## Crystals that contain phosphorus and their Poisson's ratio, estimated Vickers hardness and formation energy

The table lists the Poisson's ratio, estimated Vickers hardness and formation energy of 12 crystals that contain phosphorus. All values were calculated with PBEsol in the unnamed plane-wave code.

| crystal | structure | Poisson's ratio | estimated Vickers hardness (GPa) | formation energy (eV/atom) |
|---|---|---|---|---|
| In6AsPN4 | P3m1 | 0.329 | 5.57 | 0.0899 |
| In5Sb2P3 | Imm2 | 0.291 | 4.00 | −0.1240 |
| In5SbAs3P | R3m | 0.302 | 3.71 | −0.1462 |
| Al3In3Sb2As3P | P31m | 0.290 | 4.39 | −0.2274 |
| Ga6Sb2AsP3 | Pm | 0.245 | 6.33 | −0.2474 |
| GaP | R-3m | 0.227 | 7.91 | −0.2824 |
| Al2Ga2SbP3 | Amm2 | 0.261 | 6.34 | −0.3356 |
| AlGaInAsP2 | Cm | 0.273 | 5.95 | −0.3434 |
| Ga5As2P3 | Imm2 | 0.241 | 7.39 | −0.3663 |
| AlGa4InP6 | R3 | 0.261 | 6.98 | −0.3866 |
| Al2Ga4P5N | C2 | 0.260 | 8.31 | −0.4621 |
| Al2AsP | R3m | 0.272 | 6.42 | −0.5014 |

The formation energy is highest for In6AsPN4 (0.0899 eV/atom). It is lowest for Al2AsP (−0.5014 eV/atom). Crystals with a higher estimated Vickers hardness mostly have a lower formation energy. This is a tendency, not a strict rule.

One exception is GaP against Al2AsP. GaP has the higher estimated Vickers hardness (7.91 GPa against 6.42 GPa). Yet its formation energy is higher: −0.2824 eV/atom against −0.5014 eV/atom. Compare Ga6Sb2AsP3 with Al2AsP. The estimated Vickers hardness is almost equal, 6.33 GPa against 6.42 GPa. The formation energy, however, is −0.2474 eV/atom against −0.5014 eV/atom. Consider the 6 crystals that contain aluminium. Their formation energy averages −0.3761 eV/atom. For all other crystals, the average is −0.1794 eV/atom.